Values for ionisation energy, surface energy and minimum direct gap of 8 films that contain germanium come from LDA calculations run in the unnamed code.

```json
[
  {"crystal": "Si3Ge3Sn2C2(11-20)", "crystal structure": "R3m", "film": "3.7 Å", "ionisation energy (eV)": 4.76, "surface energy (J/m²)": 0.6, "minimum direct gap (eV)": 0.4},
  {"crystal": "Mg4SiGe(101)", "crystal structure": "P4/mmm", "film": "14.5 Å", "ionisation energy (eV)": 3.44, "surface energy (J/m²)": 0.7, "minimum direct gap (eV)": 0.4},
  {"crystal": "SiGe2C(11-20)", "crystal structure": "R3m", "film": "3.5 Å", "ionisation energy (eV)": 5.04, "surface energy (J/m²)": 0.8, "minimum direct gap (eV)": 0.9},
  {"crystal": "Si4Ge3C(010)", "crystal structure": "Cm", "film": "3.7 Å", "ionisation energy (eV)": 5.22, "surface energy (J/m²)": 0.9, "minimum direct gap (eV)": 0.9},
  {"crystal": "Si2Ge3C(100)", "crystal structure": "Imm2", "film": "3.6 Å", "ionisation energy (eV)": 5.20, "surface energy (J/m²)": 1.0, "minimum direct gap (eV)": 1.1},
  {"crystal": "GeO2(0001)", "crystal structure": "P3_121", "film": "7.5 Å", "ionisation energy (eV)": 8.47, "surface energy (J/m²)": 1.0, "minimum direct gap (eV)": 3.0},
  {"crystal": "Si3GeSnC3(11-20)", "crystal structure": "P3m1", "film": "6.7 Å", "ionisation energy (eV)": 4.80, "surface energy (J/m²)": 1.1, "minimum direct gap (eV)": 0.6},
  {"crystal": "SiGeN2O(100)", "crystal structure": "P2_1", "film": "19.1 Å", "ionisation energy (eV)": 7.03, "surface energy (J/m²)": 1.9, "minimum direct gap (eV)": 3.3}
]
```

Where the minimum direct gap is larger, the surface energy is mostly higher as well. An exception: SiGe2C(11-20) has a larger minimum direct gap than Si3GeSnC3(11-20) (0.9 eV, 0.6 eV), and still its surface energy is lower (0.8 J/m², 1.1 J/m²).